The following 15 crystals that contain arsenic were calculated with PBE+U in VASP, and the table gives their net spin moment per atom and band gap on the k-point mesh. A gap below 0.1 eV counts as zero. Mean atomic masses in the table are derived from the formulae, not from the calculations.

```
crystal,structure,mean atomic mass (u),net moment per atom (μB),gap on the k-point mesh (eV)
Cs2Co2As2O7,Cm,49.7,0.000,1.26
Fe2NiAs2O8,P2_1/c,34.5,0.000,2.02
Co2SbAsO6,Cmcm,41.1,0.000,2.67
CoAgAsO4,P2_1/c,43.7,0.000,1.22
FeCoAs2O8,C2,32.7,0.000,0.79
Gd2AuAs3,Pnma,122.7,0.000,0.00
Cs2Fe2As2O9,P-1,44.8,0.000,3.10
CsNi2As6O18,Cm,36.6,0.111,0.00
K2CrAs2O8,Pba2,31.4,0.154,1.01
Eu2Mn3Cu9As7,Pm,74.5,0.475,0.00
Na4Eu2SiAs4,Cc,65.8,0.636,0.37
Sr3Eu2Sn2As6,Pbam,96.4,1.074,0.00
SrEu2As4,Fdd2,98.7,2.000,0.34
Eu2ZnAs2,P6_3mc,103.8,2.792,0.00
Gd14Sn3As12,R3,119.2,3.559,0.00
```

The 8 crystals that contain oxygen have a mean net spin moment per atom of 0.033 μB. For the others the mean is 1.505 μB. The band gap on the k-point mesh and the net spin moment per atom broadly move in opposite directions: a larger band gap on the k-point mesh usually comes with a smaller net spin moment per atom. A counterexample is K2CrAs2O8 against Gd2AuAs3: its band gap on the k-point mesh is larger (1.01 eV against 0.00 eV), but its net spin moment per atom of 0.154 μB is larger than the 0.000 μB of Gd2AuAs3.